For 7 crystals that contain silicon, densities of states near the Fermi level were calculated with PW91 in GPAW and are tabulated below. Relaxation of the structures was done earlier with PBE. The mean atomic mass is not a calculated result but follows from the formula.

```
crystal,DOS within 0.2 eV of the Fermi level (states/eV per atom),mean atomic mass (u)
Co4SiGe (P-6m2),0.994,56.07
ZrHfIn2Si2 (P-3m1),0.736,92.59
Hf2TiMoSi4 (Pmmm),0.599,76.64
TiNiIr2Si4 (Pm),0.561,75.42
Ni3PdSi3Ge (Pm),0.317,54.92
NiPdSiGe (Pmn2_1),0.278,66.46
ZrHfSi2 (Pmc2_1),0.243,81.47
```

The density of states near the Fermi level spans from 0.243 states/eV per atom for ZrHfSi2 to 0.994 states/eV per atom for Co4SiGe. Sorting by the mean atomic mass gives no clear trend in the density of states near the Fermi level. For the 3 entries that contain nickel, the mean density of states near the Fermi level comes to 0.385 states/eV per atom, compared with 0.643 states/eV per atom for the rest.